Crystals of space group Pmmm compared by mean nearest-neighbour distance, maximum atomic spin moment and formation energy

Here we collect 14 crystals of space group Pmmm and list their mean nearest-neighbour distance, maximum atomic spin moment and formation energy. All values were calculated with PBEsol, using SIESTA.

| crystal | mean nearest-neighbour distance (Å) | max. spin moment of an atom (μB) | formation energy (eV/atom) |
|---|---|---|---|
| ZrCo7Si8 | 2.357 | 0.4 | -0.488 |
| Al4CoNi2Ag | 2.497 | 0.4 | -0.461 |
| TiCoCu2 | 2.360 | 0.4 | -0.033 |
| Ni3Cu | 2.439 | 0.5 | 0.038 |
| Ni3Au | 2.464 | 0.6 | 0.114 |
| HfV3O8 | 1.930 | 1.1 | -2.739 |
| HfNbV2O8 | 1.964 | 1.3 | -2.825 |
| CoNiPtRu | 2.561 | 1.4 | 0.107 |
| CoCu2Pt | 2.512 | 1.7 | 0.074 |
| HfNb2VO8 | 2.015 | 1.8 | -2.868 |
| SrCaCo2O5 | 1.987 | 2.1 | -2.004 |
| MnFe2Co | 2.421 | 2.5 | 0.041 |
| FeNi3 | 2.458 | 2.7 | -0.054 |
| SrCaMn2O5 | 2.035 | 3.2 | -2.421 |

As a rule, the crystals with a larger mean nearest-neighbour distance also have a higher formation energy, though the rule is not strict. The tendency does not hold everywhere. Take Al4CoNi2Ag and MnFe2Co: Al4CoNi2Ag has the larger mean nearest-neighbour distance, 2.497 Å against 2.421 Å, but its formation energy of -0.461 eV/atom is lower than the 0.041 eV/atom of MnFe2Co. If we sort the table by mean nearest-neighbour distance, CoNiPtRu comes out on top with 2.561 Å and HfV3O8 at the bottom with 1.930 Å.